**Table of distance to the site's neighbours, substitution energy, change in volume per atom and density of states near the Fermi level for point defects in crystals that contain tantalum**

The table below lists the distance to the site's neighbours, substitution energy, change in volume per atom and density of states near the Fermi level of 9 point defects in crystals that contain tantalum, all calculated with PBEsol in VASP.

| crystal | crystal structure | defect | mean distance to neighbours (Å) | substitution energy (eV) | change in volume (%) | DOS within 0.4 eV of the Fermi level (states/eV per atom) |
|---|---|---|---|---|---|---|
| TiTaC2 | R-3m | Mn-doped, cell of 28 atoms | 2.135 | 3.162 | -0.958 | 0.326 |
| TaNbN | P3m1 | Mo-doped, cell of 27 atoms | 2.147 | 1.059 | -0.432 | 0.434 |
| ZrTaC2 | P-3m1 | V-doped, cell of 36 atoms | 2.205 | 1.465 | -1.802 | 0.286 |
| TaNbC2 | P-6m2 | Mo-doped, cell of 36 atoms | 2.225 | 0.050 | -0.593 | 0.717 |
| ZrTaN2 | P-6m2 | Ti-doped, cell of 36 atoms | 2.226 | 0.104 | -1.049 | 0.366 |
| ZrTaB4 | P6/mmm | Hf-doped, cell of 24 atoms | 2.504 | 0.017 | -0.424 | 0.229 |
| TaAgS3 | Cmcm | As-doped, cell of 30 atoms | 2.534 | 1.645 | 0.540 | 0.149 |
| TaSi2 | P6_422 | Zr-doped, cell of 27 atoms | 2.728 | -0.255 | 1.291 | 0.289 |
| Ta2AlC | P6_3/mmc | Zn-doped, cell of 32 atoms | 2.953 | 0.527 | -0.113 | 0.318 |

- Of all the entries, Zn-doped Ta2AlC comes out with the largest distance to the site's neighbours (2.953 Å) and Mn-doped TiTaC2 with the smallest distance to the site's neighbours (2.135 Å).
- Crystals with a larger distance to the site's neighbours mostly show a larger change in volume per atom as well, with some exceptions.
- Comparing Ti-doped ZrTaN2 and Mo-doped TaNbN shows an exception. The distance to the site's neighbours is larger for Ti-doped ZrTaN2 (2.226 Å) than for Mo-doped TaNbN (2.147 Å). The change in volume per atom, however, is smaller for Ti-doped ZrTaN2 (-1.049 %) than for Mo-doped TaNbN (-0.432 %).

The defects carry no charge, and atoms are exchanged with the pure elements when computing their energies.